This page lists the outward shift of the neighbours and maximum shift of a host atom of 8 point defects in crystals that contain tin. I calculated all values with GFN1-xTB in tblite.

\begin{tabular}{lrrrr}
\hline
crystal & crystal structure & defect & mean outward shift of neighbours (Å) & max. shift of a host atom (Å) \\
\hline
Si5Sn3 & Amm2 & Si vacancy (site 1 of 4), cell of 31 atoms & -0.529 & 0.69 \\
Ge3Sn & Cm & Sn-on-Ge antisite (site 2 of 9), cell of 24 atoms & 0.136 & 0.46 \\
Si2GeSn & P-4m2 & Si-on-Ge antisite, cell of 32 atoms & -0.059 & 0.06 \\
SiGeSn & P3m1 & Ge vacancy (next to 3 Si and 1 Sn), cell of 23 atoms & -0.501 & 1.82 \\
Si7Sn & Pmm2 & Sn vacancy, cell of 31 atoms & -0.495 & 0.64 \\
Si4Ge3Sn & R3m & Si vacancy (site 3 of 4), cell of 31 atoms & -0.655 & 0.71 \\
Si5SnC6 & C2 & C-on-Si antisite (site 1 of 3), cell of 36 atoms & -0.280 & 0.28 \\
Si5Sn & I-4m2 & Si-on-Sn antisite, cell of 30 atoms & -0.200 & 0.20 \\
\hline
\end{tabular}

Sorting by outward shift of the neighbours puts the crystals roughly, but not exactly, in order of falling maximum shift of a host atom. One exception is the Sn-on-Ge antisite in Ge3Sn: its outward shift of the neighbours is larger than that of the Si-on-Sn antisite in Si5Sn (0.136 Å against -0.200 Å), yet its maximum shift of a host atom is larger (0.46 Å against 0.20 Å).